We calculated band gap, static permittivity and electronic permittivity for 10 crystals of space group Cmmm with PBEsol in VASP, and the results are collected in the table below.

| crystal | band gap (eV) | static relative permittivity | electronic relative permittivity |
|---|---|---|---|
| GeTeO4 | 0.44 | 167 | 7.72 |
| BiSbO4 | 0.85 | 22 | 6.42 |
| TiGe3O8 | 1.53 | 25 | 5.21 |
| TiGe2SnO8 | 1.67 | 23 | 5.21 |
| HfGe2SnO8 | 1.77 | 16 | 4.61 |
| ZrGe2SnO8 | 1.78 | 18 | 4.73 |
| TiSn3O8 | 1.79 | 21 | 5.15 |
| HfGe3O8 | 1.87 | 19 | 4.61 |
| La4TeSO4 | 2.34 | 41 | 6.39 |
| ScTaO4 | 2.54 | 120 | 5.35 |

Sorting by static permittivity mostly sorts by electronic permittivity as well: crystals with a higher static permittivity generally show a higher electronic permittivity. TiGe3O8 goes against this: its static permittivity is higher than that of BiSbO4 (25 against 22), yet its electronic permittivity is lower (5.21 against 6.42). Of all the crystals listed, GeTeO4 has the highest static permittivity (167) and HfGe2SnO8 the lowest (16).

Keep in mind that these calculations cannot show whether all of these crystals can be made. Some of them exist only on paper.